I ran r2SCAN+D3(BJ) calculations in VASP for 10 crystals that contain tin, and the table below gives the density and mean nearest-neighbour distance that came out of them. I included the mean atomic mass, though it comes from the formula alone and not from the calculations.

| crystal | density (g/cm³) | mean nearest-neighbour distance (Å) | mean atomic mass (u) |
|---|---|---|---|
| ZnCdSn2O4 (Pmm2) | 5.9 | 2.079 | 59.90 |
| In2CdSnO6 (P-3m1) | 6.9 | 2.112 | 55.68 |
| SrHg2SnO5 (P3m1) | 9.2 | 2.354 | 76.39 |
| Cu4SnAs4 (P-43m) | 6.2 | 2.392 | 74.73 |
| V3SnSe8 (P-3m1) | 5.7 | 2.535 | 75.28 |
| Zr2Sn2Se3S5 (Pm) | 4.6 | 2.584 | 68.09 |
| Sn3SeS5 (P3m1) | 4.7 | 2.586 | 66.16 |
| TiSn3Se4S4 (P-3m1) | 5.0 | 2.597 | 70.68 |
| TiSn3Se8 (P2/m) | 5.6 | 2.639 | 86.31 |
| SnAsBr (P3m1) | 5.3 | 2.761 | 91.18 |

The density and the mean nearest-neighbour distance broadly run against each other here, so that a higher density usually comes with a smaller mean nearest-neighbour distance. Not every pair fits, though. TiSn3Se8 has a density of 5.6 g/cm³ and Zr2Sn2Se3S5 one of 4.6 g/cm³, so TiSn3Se8 is the one with the higher density, and still its mean nearest-neighbour distance of 2.639 Å is larger than the 2.584 Å of Zr2Sn2Se3S5. No crystal in the table has a mean nearest-neighbour distance above that of SnAsBr, which is 2.761 Å, or below that of ZnCdSn2O4, which is 2.079 Å.